Calculated work function and density of states near the Fermi level of films with (110) faces that contain copper

For 10 films with (110) faces that contain copper, work function and density of states near the Fermi level were computed. The method was LDA, and the program was VASP 6.6.1. The table shows the results. Before these calculations, the structures had been relaxed with PBEsol.

| crystal | crystal structure | film | work function (eV) | DOS within 0.2 eV of the Fermi level (states/eV per atom) |
|---|---|---|---|---|
| Al2NiCu(110) | P4/mmm | 10.2 Å | 4.826 | 0.3 |
| NiCu(110) | P4/mmm | 7.0 Å | 5.207 | 1.7 |
| Nb2CuRh(110) | – | 8 Å, Cu at the surface | 4.301 | 1.1 |
| CuSn4(110) | Ccce | 11.1 Å | 4.390 | 0.5 |
| In2Cu3Au9Sn4(110) | – | 8 Å, Sn at the surface | 4.805 | 0.4 |
| AlCoCu(110) | half-Heusler | 3.9 Å | 4.581 | 1.0 |
| Ga4In2Cu3Au9(110) | – | 8 Å, Ga at the surface | 4.999 | 0.4 |
| Cu(110) | – | 9 Å, Cu at the surface | 4.706 | 0.3 |
| CoCuAg2(110) | P4mm | 7.7 Å | 4.773 | 0.9 |
| In2CuAu3(110) | – | 8 Å, In at the surface | 4.806 | 0.4 |

Sorting by work function gives no clear order in the density of states near the Fermi level. NiCu(110) has the largest work function in the table, 5.207 eV. The smallest work function belongs to Nb2CuRh(110), with 4.301 eV.